Calculations with MACE-MPA-0, run in MACE, provide the distance to the site's neighbours, substitution energy and change in volume per atom of the 13 point defects in crystals that contain nitrogen below.

| crystal | crystal structure | defect | mean distance to neighbours (Å) | substitution energy (eV) | change in volume (%) |
|---|---|---|---|---|---|
| Hf3N4 | I-43d | Pt-doped, cell of 28 atoms | 2.39 | 7.18 | 4.6 |
| YSc2N3 | P-3m1 | Zr-doped, cell of 24 atoms | 2.28 | −0.24 | 0.1 |
| Al2InN3 | P6_3mc | O-doped, cell of 36 atoms | 2.11 | −2.78 | 0.3 |
| Hf2Nb3WN6 | P3m1 | Zr-doped, cell of 48 atoms | 2.23 | −3.81 | 0.9 |
| Al3GaIn2N6 | P3m1 | P-doped, cell of 36 atoms | 2.29 | 2.30 | 3.9 |
| Zr4HfN5 | I4/m | C-doped, cell of 40 atoms | 2.28 | 1.24 | 0.2 |
| ZrHf2CN2 | I4/mmm | Mo-doped, cell of 30 atoms | 2.25 | 1.98 | −1.4 |
| Mg2InPN4 | Pmn2_1 | Ge-doped, cell of 64 atoms | 1.95 | 0.12 | −1.1 |
| Nb2CN | R-3m | Bi-doped, cell of 28 atoms | 2.48 | 5.39 | 3.8 |
| HfTaNb2N4 | P3m1 | C-doped, cell of 32 atoms | 2.22 | 1.67 | 0.3 |
| GaN | wurtzite | O-doped, cell of 36 atoms | 2.06 | −1.89 | 0.7 |
| ScTaN2 | P6_3/mmc | P-doped, cell of 32 atoms | 2.36 | 3.58 | 2.7 |
| Sc3AlN4 | Pm-3m | Si-doped, cell of 32 atoms | 2.41 | 7.18 | 3.9 |

- As a rule, the substitution energy is higher where the distance to the site's neighbours is larger, with some exceptions.
- Zr-doped Hf2Nb3WN6 runs against this trend. Its distance to the site's neighbours is larger than that of Ge-doped Mg2InPN4 (2.23 Å against 1.95 Å), yet its substitution energy is lower (−3.81 eV against 0.12 eV).
- Compare Zr-doped Hf2Nb3WN6 and Mo-doped ZrHf2CN2. Their distances to the site's neighbours almost agree, 2.23 Å against 2.25 Å, but their substitution energies differ clearly, −3.81 eV against 1.98 eV.

The defect energies apply to neutral defects, with atoms exchanged with the pure elements.